# Distance to the site's neighbours and change in volume per atom in point defects in crystals that contain carbon, computed values

The table lists distance to the site's neighbours and change in volume per atom for 9 point defects in crystals that contain carbon, all calculated at the PBEsol level with GPAW.

\begin{tabular}{lrrrr}
\hline
crystal & crystal structure & defect & mean distance to neighbours (Å) & change in volume (\%) \\
\hline
NbC & rock salt & 25\% N & 2.2127 & -1.256 \\
ZrSiC2 & R3m & N-doped, +3.6\% biaxial strain in the (0001) plane, cell of 28 atoms & 1.8580 & -0.427 \\
ZrTa4C5 & R-3m & Hf-doped, cell of 40 atoms & 2.2884 & -0.132 \\
SiGe5C2 & R3m & Al-doped, cell of 32 atoms & 2.3564 & 0.015 \\
AlInCO & P3m1 & Sn-doped, cell of 36 atoms & 2.0985 & 0.206 \\
Si5Ge2C3 & C2 & 6.67\% Al & 2.0419 & 0.358 \\
Si3GeSnC3 & P3m1 & Al-doped, cell of 32 atoms & 2.0748 & 0.560 \\
TaNbC & P2/m & P-doped, cell of 24 atoms & 2.3387 & 2.963 \\
SiC2 & P3m1 & 25\% Ga & 2.1426 & 21.858 \\
\hline
\end{tabular}

Plotted against each other, distance to the site's neighbours and change in volume per atom show no clear pattern for these crystals. Between N-doped ZrSiC2 (1.8580 Å) and Al-doped SiGe5C2 (2.3564 Å) lies the whole spread of distance to the site's neighbours in this table. Averaged over the 5 crystals that contain silicon, the distance to the site's neighbours is 2.0947 Å, against 2.2346 Å for the rest.